# Films with (10-10) faces: surface energy and mean nearest-neighbour distance

The table below lists the surface energy and mean nearest-neighbour distance of 15 films with (10-10) faces, all calculated with PET-OMat-S in UPET.

```
crystal          crystal structure    film  surface energy (J/m²)  mean nearest-neighbour distance (Å)
ZrS(10-10)               NiAs type   5.8 Å                    0.9                               2.5981
NiPd5(10-10)                 P-3m1   4.8 Å                    1.5                               2.5743
Ti4Al2CN(10-10)              P-3m1   5.2 Å                    2.3                               2.2188
ZrN(10-10)               NiAs type  11.1 Å                    1.5                               2.2553
Ni2Ge(10-10)              P6_3/mmc  10.3 Å                    1.6                               2.3777
Ta2AlC(10-10)             P6_3/mmc  10.6 Å                    2.8                               2.3056
InNi(10-10)                 P6/mmm   7.5 Å                    1.0                               2.5959
Al(10-10)                      hcp   4.9 Å                    0.7                               2.7781
CaLiAs(10-10)                P-62m  18.6 Å                    0.9                               2.7991
MgTe(10-10)              NiAs type   7.3 Å                    0.3                               2.9350
Sc2GaN3(10-10)               P-3m1   8.2 Å                    2.5                               2.0373
ZrTaN2(10-10)                P-3m1   5.2 Å                    1.4                               2.1483
Au(10-10)                      hcp   5.0 Å                    0.6                               2.8439
TiAgGe(10-10)                P-62m   5.8 Å                    1.3                               2.6231
ZnS(10-10)                  P6_3mc  16.7 Å                    0.5                               2.3076
```

Crystals with a larger mean nearest-neighbour distance tend to have a lower surface energy. Contrary to this tendency, TiAgGe(10-10) has a larger mean nearest-neighbour distance than ZnS(10-10) (2.6231 Å against 2.3076 Å), while its surface energy is higher (1.3 J/m² against 0.5 J/m²). The mean nearest-neighbour distance ranges from 2.0373 Å for Sc2GaN3(10-10) up to 2.9350 Å for MgTe(10-10).